## Crystals of space group P4/nmm: density and volume per atom

The following 6 crystals of space group P4/nmm were calculated with PBEsol+D4 in GPAW, and the table reports their density and volume per atom. The mean atomic mass column follows from the formula of each crystal and is included for reference.

| crystal | density (g/cm³) | mean atomic mass (u) | volume per atom (Å³) |
|---|---|---|---|
| TiSe | 5.0 | 63.4 | 21.09 |
| TiAg | 7.9 | 77.9 | 16.34 |
| ZrSiTe | 6.6 | 82.3 | 20.72 |
| PbO | 9.8 | 111.6 | 18.91 |
| TiAu | 12.5 | 122.4 | 16.29 |
| Ta2Se | 13.6 | 147.0 | 18.01 |

The volumes per atom and densities broadly run against each other: where the volume per atom is larger, the density is mostly lower. The trend does not hold for PbO and TiAg. Although the volume per atom of PbO is larger (18.91 Å³ compared with 16.34 Å³), its density of 9.8 g/cm³ is higher than the 7.9 g/cm³ of TiAg.

The atoms of PbO are on average heavier than those of TiAg (111.6 u against 77.9 u). This outweighs the larger volume per atom of PbO and makes it the denser crystal, since density is the mean atomic mass divided by the volume per atom. Although their volumes per atom are almost equal, at 16.34 Å³ and 16.29 Å³, TiAg and TiAu differ markedly in density: 7.9 g/cm³ against 12.5 g/cm³.